### Point defects in crystals that contain germanium: maximum atomic spin moment and maximum gap near the Fermi level

Below are calculated values of maximum atomic spin moment and maximum gap near the Fermi level for 8 point defects in crystals that contain germanium. The calculations used PBE+D3 in CP2K 2026.2. The geometries used here come from an earlier relaxation with PBEsol.

<table>
<tr><th>crystal</th><th>crystal structure</th><th>defect</th><th>max. spin moment of an atom (μB)</th><th>max. gap near the Fermi level (eV)</th></tr>
<tr><td>GeTe2O6</td><td>P2_1/c</td><td>4.17% F</td><td>0.830</td><td>1.880</td></tr>
<tr><td>Si2GeN4</td><td>Pm</td><td>6.25% S</td><td>0.377</td><td>1.474</td></tr>
<tr><td>GeP</td><td>–</td><td>As-doped, sheet, cell of 36 atoms</td><td>0.202</td><td>1.244</td></tr>
<tr><td>Si3Ge3N8</td><td>R-3m</td><td>12.5% C</td><td>0.527</td><td>1.157</td></tr>
<tr><td>Rb2GeS3</td><td>C2/m</td><td>5.56% Br</td><td>0.312</td><td>1.084</td></tr>
<tr><td>SiGeSnN4</td><td>Cm</td><td>Ge vacancy (6-fold site), cell of 27 atoms</td><td>0.658</td><td>0.787</td></tr>
<tr><td>K2GeAs2</td><td>Ibam</td><td>12.5% Se</td><td>0.182</td><td>0.549</td></tr>
<tr><td>GeO2</td><td>P4_2/mnm</td><td>P-doped, cell of 24 atoms</td><td>0.943</td><td>0.430</td></tr>
</table>

The maximum gap near the Fermi level and the maximum atomic spin moment show no clear relation in this table. The maximum gap near the Fermi level ranges from 0.430 eV for P-doped GeO2 to 1.880 eV for GeTe2O6 with 4.17% F.